# Crystals of space group R3: formation energy, volume per atom and band gap on the k-point mesh

For this exercise I calculated the formation energy, volume per atom and band gap on the k-point mesh of 11 crystals of space group R3 with PBE+U, running VASP, and collected the results in the table below. A gap below 0.1 eV counts as zero.

| crystal | formation energy (eV/atom) | volume per atom (Å³) | gap on the k-point mesh (eV) |
|---|---|---|---|
| Na2GdAgI6 | −1.32 | 38.7 | 2.6 |
| Ni3AsO4F3 | −1.67 | 15.0 | 3.2 |
| VNiBi2O6 | −1.81 | 12.6 | 1.2 |
| ScMn2BiO6 | −2.35 | 12.2 | 0.7 |
| Mn2CoWO6 | −1.98 | 11.7 | 2.2 |
| ScCo2BiO6 | −1.95 | 11.6 | 0.6 |
| NbMn2FeO6 | −2.30 | 11.6 | 1.8 |
| Ni3TeO6 | −1.40 | 10.7 | 1.9 |
| V2MnCoO6 | −2.12 | 10.7 | 0.1 |
| Mn2AlReO6 | −2.27 | 10.7 | 0.0 |
| V2FeCuO6 | −1.92 | 10.4 | 0.4 |

The largest volume per atom in the table belongs to Na2GdAgI6 (38.7 Å³), the smallest to V2FeCuO6 (10.4 Å³). Crystals with a larger volume per atom mostly have a larger band gap on the k-point mesh as well. Compare ScMn2BiO6 with Ni3TeO6: with volume per atom values of 12.2 Å³ and 10.7 Å³, the volume per atom of ScMn2BiO6 is larger. Its band gap on the k-point mesh, however, is smaller, at 0.7 eV against 1.9 eV. A similar volume per atom does not guarantee a similar band gap on the k-point mesh. For Mn2CoWO6 I get 11.7 Å³ and 2.2 eV, for ScCo2BiO6 11.6 Å³ and 0.6 eV.